### Maximum atomic spin moments of crystals that contain molybdenum

Using FLEUR with PBE, we computed the maximum atomic spin moments of 10 crystals that contain molybdenum. The table gives the values. The mean atomic mass in the table was taken from the formula, not calculated.

```
crystal             mean atomic mass (u)  max. spin moment of an atom (μB)
FeCo3Pt3Mo (P-4m2)                 114.2                               3.0
RuMo (CsCl type)                    98.5                               0.4
FeMo3 (R-3m)                        85.9                               2.2
FeMo2 (Fmmm)                        82.6                               2.2
GaFe3Mo3Ge (Pm)                     74.7                               2.2
Co4Ni3Mo (P-4m2)                    63.5                               1.9
VCo2MoSi2 (Fmm2)                    53.5                               0.0
Ba2NiMoO6 (Fm-3m)                   52.5                               1.6
TiIrMo2O8 (P2/m)                    46.7                               1.0
Cr3MoO8 (Cmmm)                      31.7                               2.3
```

Across the table, the mean atomic mass gave no clear indication of the maximum atomic spin moment.